We look at 7 crystals of space group F-43m in this table. The volume per atom and density were calculated with PBE, using VASP. Mean atomic mass comes straight from the chemical formula, not from the calculations.

\begin{tabular}{lrrr}
\hline
crystal & mean atomic mass (u) & volume per atom (Å³) & density (g/cm³) \\
\hline
BC5 & 11.8 & 8.46 & 2.32 \\
Li2GaC6 & 17.3 & 12.06 & 2.38 \\
MnSi4C & 29.9 & 13.66 & 3.63 \\
Al4Pt & 60.6 & 18.88 & 5.33 \\
CsOs2 & 171.1 & 23.29 & 12.20 \\
Sn5H & 99.1 & 27.78 & 5.92 \\
Na5CuTe4 & 68.9 & 32.11 & 3.56 \\
\hline
\end{tabular}

The largest volume per atom belongs to Na5CuTe4 (32.11 Å³). The smallest volume per atom belongs to BC5 (8.46 Å³). Compare the volume per atom with the mean atomic mass. On the whole, a larger volume per atom comes with a higher mean atomic mass. Compare Na5CuTe4 with CsOs2. The volume per atom is 32.11 Å³ for Na5CuTe4 and 23.29 Å³ for CsOs2. By the tendency, you would expect the opposite of what we find: the mean atomic mass of Na5CuTe4 is lower, 68.9 u against 171.1 u. The 3 crystals that contain carbon have a mean volume per atom of 11.39 Å³. For the others the mean is 25.52 Å³.